Crystals that contain hafnium: maximum atomic spin moments

For 12 crystals that contain hafnium, the table gives the maximum atomic spin moments as calculated with LDA using Quantum ESPRESSO. The geometries used here had been relaxed with PBEsol. Mean atomic masses come from the chemical formulas, not from the calculations.

| crystal | structure | max. spin moment of an atom (μB) | mean atomic mass (u) |
|---|---|---|---|
| HfCoNiSi2 | I-4m2 | 0.0 | 70 |
| HfTiNb2O8 | Cmm2 | 0.0 | 45 |
| Hf2VCN2 | I4mm | 0.0 | 75 |
| HfTi2NbO8 | P422 | 0.3 | 41 |
| Hf2TiWO8 | Cmm2 | 0.4 | 60 |
| Hf2TiTaO8 | Pmm2 | 0.4 | 59 |
| HfVO4 | Pmn2_1 | 0.8 | 49 |
| Hf2TiCrN4 | Pmm2 | 1.8 | 64 |
| ZrHf2Cr2N5 | R3m | 1.9 | 62 |
| Sr2HfMnO6 | P4/mmm | 2.3 | 50 |
| Sr2HfMnO6 | I4/m | 2.4 | 50 |
| HfMnO3 | R3c | 4.0 | 56 |

A mean maximum atomic spin moment of 2.9 μB holds for the 3 crystals that contain manganese, and one of 0.6 μB for the others. No clear link between the mean atomic mass and the maximum atomic spin moment appears in these data.